Table of product of resistivity and mean free path, density, bulk modulus and Drude plasma energy for crystals of two elements

Calculated product of resistivity and mean free path, density, bulk modulus and Drude plasma energy of 8 crystals of two elements. Method PBEsol, program VASP.

```
crystal   structure  resistivity × mean free path (×10⁻¹⁶ Ω m²)  density (g/cm³)  bulk modulus (GPa)  Drude plasma energy (eV)
RhW          P4/mmm                                       7.643            16.45                 323                       7.2
CuIr2        I4/mcm                                       8.296            18.43                 284                       4.0
CuRh3    Cu3Au type                                       4.798            11.79                 255                       6.3
Cu2Ru          Immm                                       5.784            10.35                 213                       6.4
YC2          I4/mmm                                      10.287             4.64                 124                       7.0
ScH2       fluorite                                      12.392             2.95                 103                       4.8
SnAs      rock salt                                       9.252             6.89                  74                       8.9
KBa       CsCl type                                      25.461             2.25                   7                       2.9
```

CuIr2 has the highest density (18.43 g/cm³), and KBa has the lowest density (2.25 g/cm³). Mostly, a crystal with a higher density also has a higher bulk modulus. For CuIr2 the density is higher than for RhW (18.43 g/cm³, 16.45 g/cm³), but the bulk modulus is lower (284 GPa, 323 GPa). 3 crystals contain copper. Their mean density is 13.52 g/cm³, that of the others 6.64 g/cm³.